## Table of mean nearest-neighbour distance and density for crystals of space group C2/m

Below are mean nearest-neighbour distance and density for 10 crystals of space group C2/m. All numbers come from SevenNet-0 calculations run in SevenNet 0.13.0.

<table>
<tr><th>crystal</th><th>mean nearest-neighbour distance (Å)</th><th>density (g/cm³)</th></tr>
<tr><td>Mg2P2O7</td><td>1.636</td><td>3.1</td></tr>
<tr><td>Ge3C</td><td>1.919</td><td>5.5</td></tr>
<tr><td>KNaGa2O4</td><td>2.153</td><td>4.7</td></tr>
<tr><td>Ta6Mo</td><td>2.821</td><td>15.7</td></tr>
<tr><td>HfTa2W4N7</td><td>2.122</td><td>15.3</td></tr>
<tr><td>TaNbRe2</td><td>2.757</td><td>16.3</td></tr>
<tr><td>Y6ScInN8</td><td>2.398</td><td>5.9</td></tr>
<tr><td>Y2Ge2O7</td><td>1.858</td><td>4.5</td></tr>
<tr><td>Cd2Pb3Te5</td><td>3.071</td><td>7.5</td></tr>
<tr><td>ScInO3</td><td>2.070</td><td>5.3</td></tr>
</table>

The mean nearest-neighbour distance mostly follows the density: the higher the one, the larger the other, with some exceptions. Compare Ge3C with KNaGa2O4. The density of Ge3C is 5.5 g/cm³, that of KNaGa2O4 4.7 g/cm³, and yet the mean nearest-neighbour distance of Ge3C (1.919 Å) is smaller than that of KNaGa2O4 (2.153 Å). Mean density: 15.8 g/cm³ for the 3 crystals that contain tantalum, 5.2 g/cm³ for all others.